The 9 crystals that contain germanium in the following table were each treated with MACE-MPA-0+D3(BJ) in MACE, and the table shows the calculated Young's modulus, elastic constant C13 and elastic constant C12.

```
crystal      structure  Young's modulus (GPa)  C13 (GPa)  C12 (GPa)
ZrGeO4           I-4m2                    146     135.11        112
Hf2SiGeO8          I-4                    267     146.92        173
ZrHfSiGeO8       I-4m2                    231     143.61         77
CdCu2GeTe4         I-4                     38      43.12         42
Ba2SiGeN4          I-4                    126      90.77         68
La2GeBr2          R-3m                     24       6.88         21
Mg2GeO4          I-42d                     95      63.34         76
HfCd2GeO6           R3                    215     108.56        144
Zn4Si3GeAs8        P-4                     79      64.23         65
```

If the crystals are compared in pairs, the one with the higher Young's modulus usually also has the higher elastic constant C13. Compare Mg2GeO4 with Zn4Si3GeAs8: Mg2GeO4 has the higher Young's modulus (95 GPa against 79 GPa) but the lower elastic constant C13 (63.34 GPa against 64.23 GPa).

The mean Young's modulus is 238 GPa among the 3 crystals that contain hafnium and 85 GPa among the remainder. The highest Young's modulus here is that of Hf2SiGeO8, 267 GPa, and the lowest is found for La2GeBr2, 24 GPa.